**Calculated mean nearest-neighbour distance and formation energy for crystals that contain ruthenium**

For 9 crystals that contain ruthenium, I calculated mean nearest-neighbour distance and formation energy with PET-OMat-S in UPET 0.3.1, and the table collects them. Mean atomic mass in the table comes from the formula, not from the calculations.

```
crystal       structure  mean nearest-neighbour distance (Å)  formation energy (eV/atom)  mean atomic mass (u)
GdRu2Si2         I4/mmm                                 2.54                     -0.8738                    83
TaRu2       cubic Laves                                 2.69                     -0.0476                   128
PdRuGe2            P2_1                                 2.54                     -0.3206                    88
NiRuMo             C2/m                                 2.57                      0.0690                    85
IrRu               R-3m                                 2.69                      0.0121                   147
CoPdRuSi6          I4mm                                 2.38                     -0.3346                    48
Ru2W3Si10          C2/m                                 2.53                     -0.3021                    69
Al5Ni2IrRu         Pmm2                                 2.46                     -0.2711                    61
Al2Ru              Cmcm                                 2.59                     -0.6218                    52
```

Crystals with a larger mean nearest-neighbour distance mostly have a higher mean atomic mass as well, though not in every case. Al2Ru goes against this: its mean nearest-neighbour distance is larger than that of GdRu2Si2 (2.59 Å against 2.54 Å), yet its mean atomic mass is lower, 52 u against 83 u.